Runs in VASP 6.6.1 with PBE gave the maximum atomic spin moment and maximum gap near the Fermi level of the 12 point defects in crystals that contain gallium listed in the table.

\begin{tabular}{lrrrr}
\hline
crystal & crystal structure & defect & max. spin moment of an atom (μB) & max. gap near the Fermi level (eV) \\
\hline
ScAlGa2O6 & R3 & Hg-doped, cell of 40 atoms & 0.12 & 2.511 \\
AlGa2InO6 & Cm & Zn-doped, cell of 30 atoms & 0.18 & 2.058 \\
MgGa4CdO8 & F-43m & Ga vacancy, cell of 27 atoms & 0.43 & 1.736 \\
Ga3AlN4 & P-43m & Ga vacancy, cell of 31 atoms & 0.42 & 1.412 \\
Ga2CdO4 & spinel & Ga vacancy, cell of 27 atoms & 0.36 & 1.188 \\
Al4GaP5 & I-4 & P vacancy (next to 4 Al), cell of 29 atoms & 0.04 & 0.945 \\
GaS & – & Ga-on-S antisite, sheet, cell of 36 atoms & 0.17 & 0.879 \\
Ga3InO6 & Cm & Ga vacancy (site 1 of 3), cell of 29 atoms & 0.54 & 0.846 \\
Ga2SeS & – & Se-on-Ga antisite (next to 1 Ga, 1 S and 2 Se), sheet, cell of 36 atoms & 0.32 & 0.767 \\
ScGaCu2O4 & P-3m1 & Sc vacancy, cell of 31 atoms & 0.21 & 0.516 \\
GaInS3 & Cm & 16.7\% Cd & 0.32 & 0.404 \\
GaInCu2O4 & P-6m2 & N-doped, cell of 48 atoms & 0.19 & 0.249 \\
\hline
\end{tabular}

In this table, knowing the maximum gap near the Fermi level of a crystal said little about its maximum atomic spin moment. Mean maximum gap near the Fermi level: 1.732 eV for the 4 crystals that contain aluminium, 0.823 eV for the others. The maximum gap near the Fermi level was largest for Hg-doped ScAlGa2O6 (2.511 eV) and smallest for N-doped GaInCu2O4 (0.249 eV).